For 11 crystals that contain iron, the formation energy and density given here were calculated with WC, using GPAW.

```
crystal            formation energy (eV/atom)  density (g/cm³)
FeRh (CsCl type)                        0.022             10.0
CrFe3 (P-6m2)                           0.058              8.8
FeNiAs (P-62m)                         -0.161              8.7
FeCo (CsCl type)                       -0.033              8.6
Fe6SiSn (R-3m)                         -0.135              8.4
GaFe3N (Pm-3m)                         -0.226              8.2
Fe6Ge2B (P-62m)                        -0.219              8.1
Fe6SiGeSn (P-6)                        -0.101              8.0
ZnFe3C (Pm-3m)                         -0.022              7.8
TiAlFe2 (Heusler)                      -0.500              6.4
Al2Fe (I4/mmm)                         -0.381              4.8
```

Of all entries, the formation energy is highest for CrFe3 and lowest for TiAlFe2, the values being 0.058 eV/atom and -0.500 eV/atom respectively. The density and the formation energy tend to increase together: where the density is higher, the formation energy is mostly higher too. An exception is FeNiAs compared with ZnFe3C: its density is higher, 8.7 g/cm³ against 7.8 g/cm³, yet its formation energy, -0.161 eV/atom, is lower than the -0.022 eV/atom of ZnFe3C. Another case of this kind concerns GaFe3N and Fe6SiGeSn. The density of GaFe3N is higher, at 8.2 g/cm³ as opposed to 8.0 g/cm³, while its formation energy is lower, with -0.226 eV/atom for GaFe3N and -0.101 eV/atom for Fe6SiGeSn.